Below are 8 crystals of space group R3m that contain sulfur with their mean nearest-neighbour distance and band gap, as calculated in Quantum ESPRESSO 7.5 with PBE.

\begin{tabular}{lrr}
\hline
crystal & mean nearest-neighbour distance (Å) & band gap (eV) \\
\hline
Hg5Te2Se2S & 2.710 & 0.000 \\
Cd5Te2Se2S & 2.687 & 0.000 \\
Zn5Te2Se2S & 2.479 & 0.385 \\
MgS & 2.465 & 3.372 \\
NaNbS3 & 2.441 & 0.452 \\
ZnCdSeS & 2.439 & 1.024 \\
CrAgS2 & 2.416 & 0.748 \\
Zn4CdS5 & 2.375 & 1.515 \\
\hline
\end{tabular}

The mean nearest-neighbour distance ranges from 2.375 Å for Zn4CdS5 up to 2.710 Å for Hg5Te2Se2S. On the whole, the band gap and the mean nearest-neighbour distance move in opposite directions: a larger band gap tends to come with a smaller mean nearest-neighbour distance.

MgS and CrAgS2 do not follow this. The band gap of MgS is larger (3.372 eV versus 0.748 eV), but its mean nearest-neighbour distance of 2.465 Å is larger than the 2.416 Å of CrAgS2. The mean nearest-neighbour distance increases steadily as we step down the group: Zn5Te2Se2S 2.479 Å, Cd5Te2Se2S 2.687 Å, Hg5Te2Se2S 2.710 Å.